# Crystals of two elements: computed mean nearest-neighbour distance, formation energy and density

Below you will find mean nearest-neighbour distance, formation energy and density of 12 crystals of two elements. The numbers come from PBE calculations run in VASP 6.6.1. Unlike the other columns, mean atomic mass follows from the chemical formula alone.

```
crystal     structure  mean nearest-neighbour distance (Å)  formation energy (eV/atom)  density (g/cm³)  mean atomic mass (u)
SiSn        CsCl type                               3.0233                      0.4740              5.7                 73.40
NiSi      zinc blende                               2.2295                      0.2328              4.2                 43.39
WAs2           I4/mmm                               2.6801                      0.2163              9.7                111.23
Co7Ru            Amm2                               2.4628                      0.0653              9.5                 64.20
InTl             R-3m                               3.4579                      0.0227              9.0                159.60
WN             I4/mmm                               2.0901                     -0.0898             13.4                 98.92
PdBi        CsCl type                               3.0423                     -0.2319             12.1                157.70
Gd2Zn17          R-3m                               2.6382                     -0.2363              7.7                 75.05
FeS2             Pnnm                               2.2278                     -0.5184              4.9                 39.99
Ga2Pt    antifluorite                               2.6022                     -0.5729             10.2                111.51
Ti5Si3       P6_3/mcm                               2.5665                     -0.7712              4.3                 40.45
Co3O4           Fd-3m                               1.9283                     -1.0477              6.0                 34.40
```

For mean nearest-neighbour distance, the range runs from 1.9283 Å for Co3O4 up to 3.4579 Å for InTl. Sorting by mean atomic mass mostly sorts by mean nearest-neighbour distance as well: crystals with a higher mean atomic mass generally show a larger mean nearest-neighbour distance. WN goes against this: its mean atomic mass is higher than that of Ti5Si3 (98.92 u against 40.45 u), yet its mean nearest-neighbour distance is smaller (2.0901 Å against 2.5665 Å).